### Transverse speed of sound and median optical transition energy of crystals with the cubic perovskite structure

For 14 crystals with the cubic perovskite structure, the transverse speed of sound and median optical transition energy given here were calculated with r2SCAN, using VASP 6.6.1.

```
crystal  transverse speed of sound (km/s)  median optical transition energy (eV)
CsCdF3                               2.28                                  13.73
KCdF3                                2.43                                  14.20
SnPbO3                               3.20                                   6.61
PbTiO3                               3.59                                   5.72
GdGaO3                               3.77                                   8.40
BaSnO3                               3.79                                   9.35
TiGeO3                               4.35                                   4.96
LaAlO3                               4.63                                   9.51
SrGeO3                               4.65                                  10.09
SrTiO3                               4.89                                   6.22
GeSiO3                               5.15                                   6.41
YAlO3                                5.32                                   9.13
SrSiO3                               5.44                                  12.63
CaTiO3                               5.44                                   6.42
```

No consistent relation between the median optical transition energy and the transverse speed of sound can be seen in these data. Averaged over the 4 crystals that contain titanium, the median optical transition energy is 5.83 eV. For the others it is 10.01 eV. Among the crystals listed, KCdF3 has the highest median optical transition energy, at 14.20 eV, and TiGeO3 the lowest, at 4.96 eV.